**Calculated density of states near the Fermi level, outward shift of the neighbours, defect formation energy and maximum shift of a host atom for point defects in crystals that contain silver**

We calculate the density of states near the Fermi level, outward shift of the neighbours, defect formation energy and maximum shift of a host atom of 8 point defects in crystals that contain silver with PBEsol in GPAW and collect the values in the table below.

```
crystal	crystal structure	defect	DOS within 0.4 eV of the Fermi level (states/eV per atom)	mean outward shift of neighbours (Å)	defect formation energy (eV)	max. shift of a host atom (Å)
Cu3AgAs4S4	Pm	S vacancy (site 2 of 4), cell of 23 atoms	0.093	0.016	2.142	1.02
YAg	CsCl type	Y-on-Ag antisite, cell of 32 atoms	0.972	0.124	1.130	0.15
ZrCu4Ag	F-43m	Zr-on-Cu antisite, cell of 24 atoms	0.475	0.072	1.667	0.12
Li3Ga2Ag3	P-6m2	Ga vacancy (site 1 of 2), cell of 23 atoms	0.329	-0.021	0.815	0.08
AlAg	R-3m	Ag-on-Al antisite, cell of 32 atoms	0.322	0.022	-0.234	0.07
Al3Ag	Cmmm	Al-on-Ag antisite, cell of 32 atoms	0.361	-0.003	0.164	0.07
LiGaAg2	Heusler	Ag-on-Li antisite, cell of 32 atoms	0.290	0.053	0.930	0.05
Li2AgSn	Heusler	Li-on-Sn antisite, cell of 32 atoms	0.315	0.012	0.490	0.04
```

The defect formation energy peaks at 2.142 eV for the S vacancy in Cu3AgAs4S4 and bottoms out at -0.234 eV for the Ag-on-Al antisite in AlAg. In most pairs of crystals, the one with the higher defect formation energy also has the larger maximum shift of a host atom. Compare the Li-on-Sn antisite in Li2AgSn with the Ag-on-Al antisite in AlAg: the Li-on-Sn antisite in Li2AgSn has the higher defect formation energy (0.490 eV versus -0.234 eV) but the smaller maximum shift of a host atom (0.04 Å versus 0.07 Å). We treat the defects as neutral and take the pure elements as the source and sink of exchanged atoms.